A table of defect formation energy, gap between filled and empty levels, outward shift of the neighbours and maximum shift of a host atom for point defects in crystals that contain zirconium

For this exercise we take 7 point defects in crystals that contain zirconium and tabulate their defect formation energy, gap between filled and empty levels, outward shift of the neighbours and maximum shift of a host atom, values that were calculated with PBEsol using Quantum ESPRESSO 7.5.

```
crystal    crystal structure                                             defect  defect formation energy (eV)  gap between filled and empty levels (eV)  mean outward shift of neighbours (Å)  max. shift of a host atom (Å)
ZrHfSe4                    –                Hf vacancy, sheet, cell of 23 atoms                          6.66                                      0.00                                 -0.14                          0.796
Zr2HfTiO8                 Cm          O vacancy (site 7 of 8), cell of 35 atoms                          6.07                                      0.04                                  0.03                          0.092
ZrTi3O8                   Cm          O vacancy (site 7 of 8), cell of 35 atoms                          5.35                                      0.00                                  0.06                          0.225
Ba2ZrPbO6              Fm-3m                Pb-on-Ba antisite, cell of 40 atoms                          4.53                                      2.33                                  0.00                          0.014
ZrHfO4                Pmn2_1                Zr-on-Hf antisite, cell of 24 atoms                          0.37                                      3.71                                  0.01                          0.016
ZrHf3O8                P-4m2  Zr-on-Hf antisite (site 1 of 2), cell of 48 atoms                          0.31                                      4.33                                  0.01                          0.013
ZrHf2TiO8                 Pm  Zr-on-Hf antisite (site 2 of 2), cell of 24 atoms                          0.28                                      2.28                                  0.01                          0.015
```

Of all the crystals in the table, the O vacancy in ZrTi3O8 has the largest outward shift of the neighbours, 0.06 Å, and the Hf vacancy in ZrHfSe4 the smallest, -0.14 Å. In this set of crystals, knowing the gap between filled and empty levels tells us little about the outward shift of the neighbours. Averaging the outward shift of the neighbours over the 3 crystals that contain titanium gives 0.03 Å, compared with -0.03 Å for the rest.

The defect energies are for neutral defects, with atoms exchanged with the pure elements.